I've put the width of the top valence band and density of 13 crystals of three elements into the table below. The figures come from r2SCAN calculations run in the unnamed code.

| crystal | top valence band width (eV) | density (g/cm³) |
|---|---|---|
| CsSnI3 (cubic perovskite) | 2.4 | 4.35 |
| PbTiO3 (P4mm) | 1.6 | 7.60 |
| BaTiO3 (P4mm) | 1.3 | 5.97 |
| CsVN2 (Fd-3m) | 1.3 | 4.89 |
| CdGeAs2 (chalcopyrite) | 1.2 | 5.50 |
| BaTiO3 (Amm2) | 1.1 | 5.95 |
| BaSnO3 (cubic perovskite) | 1.0 | 7.16 |
| GaCuSe2 (chalcopyrite) | 0.9 | 5.54 |
| CdSiP2 (chalcopyrite) | 0.9 | 3.96 |
| CuInS2 (chalcopyrite) | 0.8 | 4.75 |
| Tl3VSe4 (I-43m) | 0.6 | 6.79 |
| LaAlO3 (R-3c) | 0.5 | 6.52 |
| CsOH (Cmc2_1) | 0.5 | 4.47 |

I can't see any clear relation between width of the top valence band and density in this table.